# Debye temperature, formation energy and Young's modulus of crystals of space group C2/m that contain molybdenum

For 11 crystals of space group C2/m that contain molybdenum, the table reports the Debye temperature, formation energy and Young's modulus. These are calculated values: the unnamed code was used with PBEsol throughout.

| crystal | elastic Debye temperature (K) | formation energy (eV/atom) | Young's modulus (GPa) |
|---|---|---|---|
| Ta4NbMo | 270 | -0.06 | 173.2 |
| NbRu4Mo | 363 | 0.16 | 215.4 |
| NbCo4Mo | 455 | 0.00 | 251.8 |
| Nb2Mo3 | 417 | -0.09 | 257.3 |
| TiMo6 | 444 | -0.09 | 277.9 |
| MoP2 | 618 | -0.62 | 312.2 |
| Mo6C5 | 569 | -0.04 | 320.9 |
| NbW4Mo | 393 | -0.06 | 368.4 |
| VMoSi4 | 753 | -0.57 | 381.2 |
| W2MoSi6 | 654 | -0.50 | 457.9 |
| TaV2MoC4 | 739 | -0.41 | 516.9 |

Of all crystals in the table, NbRu4Mo has the highest formation energy (0.16 eV/atom) and MoP2 the lowest (-0.62 eV/atom). As a general tendency, the formation energy is lower where the Debye temperature is higher. Mo6C5 and Nb2Mo3 go against this tendency. The Debye temperature of Mo6C5 (569 K) is higher than that of Nb2Mo3 (417 K), yet its formation energy (-0.04 eV/atom) is higher than the formation energy of Nb2Mo3 (-0.09 eV/atom). Averaged over the 5 crystals that contain niobium, the formation energy is -0.01 eV/atom. For the remaining crystals the mean is -0.37 eV/atom.